**Point defects in crystals that contain lanthanum compared by distance to the site's neighbours and substitution energy**

For 12 point defects in crystals that contain lanthanum, distance to the site's neighbours and substitution energy were calculated with PBEsol, using VASP. The results are collected below.

```
crystal,crystal structure,defect,mean distance to neighbours (Å),substitution energy (eV)
La5Sb3,P6_3/mcm,"Ga-doped, cell of 32 atoms",3.316,1.889
LaAu2Si2,I4/mmm,"In-doped, −1% biaxial strain in the (001) plane, cell of 25 atoms",2.690,0.686
La3Al11,Immm,"Ge-doped, cell of 28 atoms",3.077,0.059
LaAuO2,P6_3/mmc,"Hg-doped, cell of 32 atoms",2.417,9.287
LaNbO4,C2/c,"Ba-doped, cell of 24 atoms",2.645,4.391
LaC2,I4/mmm,"N-doped, cell of 24 atoms",1.267,-1.747
LiLaSb2,P4/nmm,"Ba-doped, cell of 32 atoms",3.481,1.247
KLaF4,Pmn2_1,"Na-doped, cell of 24 atoms",2.370,0.236
LaYTa2O8,C2,"Nb-doped, cell of 24 atoms",1.898,0.396
LaRu2P2,I4/mmm,"Te-doped, cell of 25 atoms",2.593,1.747
CaLaAlO4,I4mm,"Zn-doped, cell of 35 atoms",1.951,6.427
La4Sb3,I-43d,"In-doped, cell of 28 atoms",3.346,1.771
```

Ba-doped LiLaSb2 has the largest distance to the site's neighbours in the table (3.481 Å), and N-doped LaC2 has the smallest distance to the site's neighbours (1.267 Å). Distance to the site's neighbours and substitution energy do not appear to be linked in any clear way here. Hg-doped LaAuO2 and Na-doped KLaF4 have nearly the same distance to the site's neighbours (2.417 Å and 2.370 Å) but clearly different substitution energies (9.287 eV and 0.236 eV). Splitting the table by whether the crystals contain antimony gives a mean distance to the site's neighbours of 3.381 Å for those 3 and 2.323 Å for the others. All defects are treated as neutral. Their energies refer to exchange of atoms with the pure elements.